For 8 crystals that contain antimony, minimum direct gap, volume per atom and density were calculated with r2SCAN using VASP 6.6.1. The results are given below.

| crystal | structure | minimum direct gap (eV) | volume per atom (Å³) | density (g/cm³) |
|---|---|---|---|---|
| CsSbI4 | Cmmm | 1.7 | 54.80 | 3.85 |
| Cs2Mg2SbP | P4mm | 1.4 | 32.77 | 3.95 |
| KSbS2 | C2/c | 1.9 | 29.84 | 3.13 |
| Al3Ga2Sb5 | I-4m2 | 1.0 | 29.31 | 4.70 |
| LiCu2SbS4 | I-42m | 0.4 | 20.08 | 3.97 |
| Al3In2SbAs4 | Cm | 0.7 | 26.09 | 4.66 |
| Ga4SbP3 | P6_3mc | 0.9 | 22.15 | 4.62 |
| ScPb2SbO6 | P4/mmm | 2.8 | 13.42 | 8.38 |

The largest value of volume per atom is found for CsSbI4, the smallest for ScPb2SbO6. The two values are 54.80 Å³ and 13.42 Å³. In general, where the density is higher, the volume per atom is smaller. Al3Ga2Sb5 and LiCu2SbS4 deviate from this tendency. Al3Ga2Sb5 has the higher density of the two (4.70 g/cm³ against 3.97 g/cm³), yet its volume per atom is larger than that of LiCu2SbS4 (29.31 Å³ against 20.08 Å³). Density is mean atomic mass divided by volume per atom. For Al3Ga2Sb5 the mean atomic mass is 83 u, for LiCu2SbS4 it is 48 u. The heavier atoms make Al3Ga2Sb5 the denser of the two, even with its larger volume per atom.